Each row gives the calculated formation energy, density and mean nearest-neighbour distance for one of 7 crystals of space group Fm-3m that contain silicon. The calculations used PET-OMat-S, run in UPET.

```
crystal  formation energy (eV/atom)  density (g/cm³)  mean nearest-neighbour distance (Å)
Ta8Si7C                     -0.0832           10.418                               2.4289
Mn3Si                       -0.3752            7.223                               2.4329
Cu3Si                       -0.0078            7.538                               2.5012
Cu7Si                       -0.0383            8.298                               2.5575
Mo3Si                       -0.0487            8.816                               2.6835
GaSi3                        0.4853            4.040                               2.7393
Si3Sn                        0.6206            4.618                               2.8724
```

No crystal in the table exceeds the formation energy of Si3Sn, which is 0.6206 eV/atom. None falls below that of Mn3Si, which is -0.3752 eV/atom. Crystals with a higher formation energy tend to have a larger mean nearest-neighbour distance as well. The trend does not hold for Cu3Si against Mo3Si. Although Cu3Si has a higher formation energy, -0.0078 eV/atom compared with -0.0487 eV/atom, its mean nearest-neighbour distance of 2.5012 Å is smaller than the 2.6835 Å of Mo3Si.